The elastic constant C11, Poisson's ratio, elastic constant C12 and Debye temperature of crystals of space group P3m1

This table covers 16 crystals of space group P3m1. Their elastic constant C11, Poisson's ratio, elastic constant C12 and Debye temperature were obtained from calculations with PET-OMat-S in UPET.

| crystal | C11 (GPa) | Poisson's ratio | C12 (GPa) | elastic Debye temperature (K) |
|---|---|---|---|---|
| In4Au3Sn2 | 64.7 | 0.338 | 33 | 146.92 |
| AlGa2As3 | 121.2 | 0.237 | 36 | 337.55 |
| Zn4TeS3 | 95.2 | 0.291 | 40 | 295.70 |
| MnCuSe2 | 76.0 | 0.442 | 55 | 141.97 |
| AlFeAsN | 87.8 | 0.377 | 66 | 285.66 |
| NiAg2Sn | 87.2 | 0.415 | 68 | 162.22 |
| AlBPN | 333.6 | 0.228 | 71 | 857.87 |
| ZnCd2CuO4 | 126.6 | 0.408 | 84 | 250.73 |
| Al2RhIr | 266.1 | 0.349 | 90 | 316.10 |
| TiMoN | 412.0 | 0.300 | 107 | 548.59 |
| ZrHf2TiC2N2 | 440.6 | 0.255 | 134 | 533.82 |
| TiTaN | 404.8 | 0.299 | 134 | 444.31 |
| CoPdPt | 324.8 | 0.315 | 139 | 325.75 |
| HfTiNbN3 | 413.6 | 0.293 | 158 | 556.06 |
| Zr2HfTaNb2N6 | 397.4 | 0.325 | 179 | 484.93 |
| Ni2Ru2SiGe | 337.1 | 0.377 | 192 | 360.62 |

In most pairs of crystals, the one whose Poisson's ratio is higher has the lower Debye temperature. Take TiMoN and AlGa2As3. The Poisson's ratio of TiMoN is higher, 0.300 against 0.237, but its Debye temperature, 548.59 K, is higher than that of AlGa2As3, 337.55 K. Among the crystals listed, MnCuSe2 has the highest Poisson's ratio, at 0.442, and AlBPN the lowest Poisson's ratio, at 0.228.